Calculated volume per atom and net spin moment per atom of crystals that contain oxygen

For 18 crystals that contain oxygen, the volume per atom and net spin moment per atom were calculated with PBEsol, using VASP 6.6.1. The results are gathered in the table below.

```
crystal      structure  volume per atom (Å³)  net moment per atom (μB)
La2MnAlO6       P4/mmm                11.019                     0.333
Ca3VO4           Pm-3m                12.463                     0.000
TaFeSe2O2         P2/m                15.647                     0.000
Ti2O3              R3m                10.745                     0.143
NiSnO3             R3c                10.888                     0.000
Ce4Se3O4          Amm2                18.332                     0.184
La2ScRuO6       P4/mmm                12.531                     0.069
Ti2NbVO8          Immm                10.569                     0.167
CeMnAsO         P4/nmm                15.539                     0.502
MnCoBi2O6         P4mm                11.364                     0.415
Fe3O4           I4_1md                10.295                     0.000
NaFeO2            C2/m                10.380                     0.000
TiTa2NbO8          P-1                11.404                     0.017
Hf3VO8            C222                12.980                     0.083
AlCo4SiO8        F-43m                 9.531                     0.929
CuSO4             Pnma                11.255                     0.164
Li7Mn4CoO12         C2                 8.349                     0.572
Ho2SeO2          P-3m1                16.763                     1.597
```

On average, the net spin moment per atom is 0.639 μB for the 3 crystals that contain cobalt and 0.217 μB for the rest. If we compare the volume per atom with the net spin moment per atom, no clear pattern appears in this set of crystals.